In the table, 9 yttrium-doped crystals are listed together with their maximum gap near the Fermi level, change in volume per atom and distance to the site's neighbours, obtained from r2SCAN calculations performed in the unnamed code.

| crystal | crystal structure | defect | max. gap near the Fermi level (eV) | change in volume (%) | mean distance to neighbours (Å) |
|---|---|---|---|---|---|
| Ba3P4 | Fdd2 | Y-doped, cell of 28 atoms | 0.7 | -2.97 | 3.0965 |
| Bi2SeO2 | I4/mmm | Y-doped, cell of 25 atoms | 1.2 | -0.60 | 2.2899 |
| InSb | zinc blende | Y-doped, cell of 32 atoms | 0.3 | 1.13 | 2.9758 |
| In2S3 | R-3c | Y-doped, cell of 30 atoms | 1.2 | 1.23 | 2.7206 |
| InP | zinc blende | Y-doped, cell of 32 atoms | 1.2 | 1.38 | 2.6916 |
| Hf3N4 | I-43d | Y-doped, cell of 28 atoms | 1.5 | 1.59 | 2.4108 |
| LiZrAlPd | F-43m | Y-doped, cell of 32 atoms | 0.8 | 1.64 | 2.8148 |
| TiO2 | I4_1/amd | Y-doped, cell of 54 atoms | 2.3 | 2.56 | 2.1740 |
| MgZnO2 | Pmc2_1 | Y-doped, cell of 32 atoms | 2.6 | 3.70 | 2.1488 |

- Of the crystals listed, Y-doped MgZnO2 has the largest change in volume per atom, 3.70 %, and Y-doped Ba3P4 has the smallest change in volume per atom, -2.97 %.
- A broad positive relation between change in volume per atom and maximum gap near the Fermi level is observed: a larger change in volume per atom mostly goes with a larger maximum gap near the Fermi level.
- Compare Y-doped LiZrAlPd and Y-doped Bi2SeO2: the change in volume per atom is larger for Y-doped LiZrAlPd (1.64 % against -0.60 %), whereas the maximum gap near the Fermi level of Y-doped LiZrAlPd is smaller (0.8 eV against 1.2 eV). This does not follow the tendency.